## On the energy above the bulk, mean nearest-neighbour distance and ionisation energy of single layers

Calculations with rev-vdW-DF2 in VASP provide the energy above the bulk, mean nearest-neighbour distance and ionisation energy of the 7 single layers gathered in the table below.

| crystal | energy above the bulk (J/m²) | mean nearest-neighbour distance (Å) | ionisation energy (eV) |
|---|---|---|---|
| V2PbO6 | 0.708 | 1.79 | 7.7 |
| AuBr | 0.248 | 2.51 | 5.5 |
| CuCl2 | 0.213 | 2.29 | 6.7 |
| PtSn3Se8 | 0.322 | 2.61 | 6.0 |
| PbSe | 0.432 | 2.81 | 4.6 |
| Sn2SeS | 0.497 | 2.66 | 4.6 |
| SbAsO4 | 0.446 | 1.77 | 6.9 |

A tendency can be seen between the two properties, in that a larger mean nearest-neighbour distance usually comes with a lower ionisation energy. Compare V2PbO6 and SbAsO4. Although the mean nearest-neighbour distance of V2PbO6 is larger (1.79 Å against 1.77 Å), its ionisation energy (7.7 eV) is higher than the 6.9 eV of SbAsO4. Among these crystals the mean nearest-neighbour distance is largest for PbSe, at 2.81 Å, and smallest for SbAsO4, at 1.77 Å.